# The shear modulus, Debye temperature and Poisson's ratio of crystals of space group R-3m

The table below lists the shear modulus, Debye temperature and Poisson's ratio of 11 crystals of space group R-3m. All values were calculated with LDA in CP2K.

```
crystal	shear modulus (GPa)	elastic Debye temperature (K)	Poisson's ratio
GeSb2Te2Se2	32.8	248.20	0.26
AlCd	16.0	204.00	0.40
TiSn3S8	28.7	308.51	0.24
Sn2TeS	34.2	259.87	0.25
Pb2TeS	33.1	214.89	0.25
CaHgO2	17.4	210.65	0.40
CsLaTe2	16.9	170.87	0.27
GeBi2Se4	18.5	177.16	0.35
YInN2	91.2	496.24	0.29
Ge2TeS	50.4	346.56	0.19
ZnGeTe2	28.9	237.35	0.30
```

Of all the crystals in the table, YInN2 has the highest Debye temperature, 496.24 K, and CsLaTe2 has the lowest, 170.87 K. As a general tendency, the Debye temperature is higher where the shear modulus is higher. Here is one case that does not fit: the shear modulus is 33.1 GPa for Pb2TeS and 28.7 GPa for TiSn3S8, while the Debye temperature is 214.89 K for Pb2TeS and 308.51 K for TiSn3S8, so Pb2TeS has the lower Debye temperature of the two. In the series Ge2TeS 346.56 K, Sn2TeS 259.87 K, Pb2TeS 214.89 K, one element moves down its group step by step, and the Debye temperature decreases with each step.